### Computed minimum optical phonon frequency, Debye temperature, elastic constant C12 and density for a set of crystals of four elements

The following table contains the calculated minimum optical phonon frequency, Debye temperature, elastic constant C12 and density for 8 crystals of four elements. All values were obtained with PBE in VASP.

```
crystal,structure,min. optical phonon at Γ (cm⁻¹),elastic Debye temperature (K),C12 (GPa),density (g/cm³)
MgAlGaSe4,R3m,34,222,34.1,4.20
NaLaSn2O6,P4/mmm,-79,489,67.8,6.03
SrZnAlSi2,P3m1,78,321,40.0,3.47
Al2BSb2As,P3m1,49,338,34.3,4.40
Li2PbAsN,P4/mmm,-31,282,48.0,6.27
AlIn4As3P2,R3m,34,274,36.1,4.74
Sr2TiPbO6,P4/mmm,-260,478,76.0,6.25
Ni2PtTeO6,R3,135,365,134.4,7.71
```

The density tended to be higher where the elastic constant C12 was higher, with some exceptions. Compared with Al2BSb2As, SrZnAlSi2 had a higher elastic constant C12 (40.0 GPa against 34.3 GPa) but a lower density (3.47 g/cm³ against 4.40 g/cm³), contrary to the trend. The highest elastic constant C12 in the set belonged to Ni2PtTeO6, at 134.4 GPa, while MgAlGaSe4 had the lowest elastic constant C12, at 34.1 GPa. Calculations with PBE generally overestimate volumes slightly, so the resulting densities are slightly underestimated. Any negative phonon frequency in the table corresponds to an imaginary mode. For the structures concerned, this meant that they were not stable in the form studied.